Listed below are 15 crystals of three elements with their volume per atom and density, as calculated with r2SCAN in VASP.

| crystal | structure | volume per atom (Å³) | density (g/cm³) |
|---|---|---|---|
| GaPt6As | P4/mmm | 15.33 | 17.8 |
| Cu4Ag3Pt | Pmm2 | 14.19 | 11.3 |
| Au3SiSn3 | Cm | 22.66 | 10.2 |
| BaPbO3 | Imma | 15.85 | 8.2 |
| ThScAs2 | P4/mmm | 24.72 | 7.2 |
| BaVO3 | cubic perovskite | 12.22 | 6.4 |
| MgZn2N2 | P-3m1 | 10.88 | 5.6 |
| In4As3P | Pmm2 | 27.76 | 5.3 |
| MgZnO2 | C2/m | 9.51 | 5.3 |
| TiTaAl6 | Cmmm | 15.63 | 5.2 |
| W2MoSe9 | Cmmm | 32.24 | 5.0 |
| GaAlN2 | Pm | 10.91 | 4.7 |
| SrGaSi | Pmna | 23.80 | 4.3 |
| GeSnO4 | P321 | 20.49 | 3.4 |
| SiP2C | P2_1 | 14.42 | 2.9 |

Of the crystals listed, GaPt6As had the highest density, 17.8 g/cm³, and SiP2C had the lowest density, 2.9 g/cm³. The density of a crystal here gave no useful indication of its volume per atom. Densities were computed from the mean atomic mass in u and the volume per atom in Å³: the first was divided by the second, and the quotient was multiplied by 1.6605 to give g/cm³.